Band gap and surface energy of films with (11-20) faces

The table lists the band gap and surface energy of 13 films with (11-20) faces, calculated with PBEsol in Quantum ESPRESSO 7.5.

| crystal | crystal structure | film | band gap (eV) | surface energy (J/m²) |
|---|---|---|---|---|
| Ti2Sn(11-20) | P6_3/mmc | 7.0 Å | 0.000 | 1.6 |
| Cd2AsCl(11-20) | P3m1 | 6.6 Å | 0.991 | 0.2 |
| Ba2HF3(11-20) | R3m | 4.4 Å | 3.470 | 0.4 |
| AuPd(11-20) | WC type | 5.6 Å | 0.000 | 1.6 |
| NaRhO2(11-20) | R-3m | 6.2 Å | 0.000 | 1.9 |
| BaSi2(11-20) | P6/mmm | 16.4 Å | 0.000 | 0.5 |
| SrLa(11-20) | WC type | 11.6 Å | 0.000 | 0.6 |
| MgZn2P2(11-20) | P-3m1 | 9.8 Å | 0.561 | 0.9 |
| ScTaN2(11-20) | P6_3/mmc | 7.6 Å | 0.000 | 3.2 |
| MgCdSe2(11-20) | R3m | 4.3 Å | 2.426 | 0.4 |
| Cu3Au(11-20) | R-3m | 5.4 Å | 0.000 | 1.5 |
| Al3Ni(11-20) | R-3m | 7.0 Å | 0.000 | 1.4 |
| NbSi2C3(11-20) | P3m1 | 9.4 Å | 0.000 | 2.1 |

In most cases, a crystal with a higher surface energy has a smaller band gap. MgZn2P2(11-20) runs against this: its surface energy is higher than that of BaSi2(11-20) (0.9 J/m² against 0.5 J/m²), yet its band gap is larger (0.561 eV against 0.000 eV). The highest surface energy is found for ScTaN2(11-20) and the lowest for Cd2AsCl(11-20), with 3.2 J/m² and 0.2 J/m².